A look at minimum optical phonon frequency and Young's modulus across crystals that contain nitrogen

Here are 18 crystals that contain nitrogen, and for each one we've got the minimum optical phonon frequency and Young's modulus, computed with PBEsol using the unnamed code.

| crystal | structure | min. optical phonon at Γ (cm⁻¹) | Young's modulus (GPa) |
|---|---|---|---|
| WMo7N8 | P-6m2 | 65 | 590 |
| ZrMo3N4 | P-3m1 | 138 | 542 |
| Ti3NbN4 | Pm-3m | 198 | 504 |
| Nb2VCN2 | P-6m2 | 164 | 486 |
| Sc7AlN8 | C2/m | 170 | 389 |
| Zr2SiN3 | P-3m1 | 146 | 324 |
| Sc3GaN4 | R-3m | 108 | 320 |
| Sc3In2N5 | C2/m | 113 | 301 |
| ZrTi3N2 | Amm2 | 73 | 299 |
| VWN | R3m | 140 | 271 |
| Zr3N | R-3c | 108 | 179 |
| GaIn2N3 | Imm2 | 105 | 172 |
| TiZnN2 | P3m1 | 75 | 160 |
| Y3MgN | Pm-3m | 119 | 125 |
| Al5GaAs3N3 | P3m1 | 43 | 117 |
| Y6Al2N | Fm-3m | 51 | 112 |
| Th2BiN2 | I4/mmm | 56 | 104 |
| In5AsP3N | Imm2 | 44 | 82 |

In most cases, a crystal with a higher minimum optical phonon frequency also has a higher Young's modulus. VWN and WMo7N8 don't follow the trend. The minimum optical phonon frequency of VWN is 140 cm⁻¹, that of WMo7N8 65 cm⁻¹, yet VWN has the lower Young's modulus: 271 GPa against 590 GPa. Y3MgN and ZrTi3N2 don't follow it either: Y3MgN has the higher minimum optical phonon frequency, 119 cm⁻¹ to 73 cm⁻¹ for ZrTi3N2, but a Young's modulus of 125 GPa, which is lower than the 299 GPa of ZrTi3N2.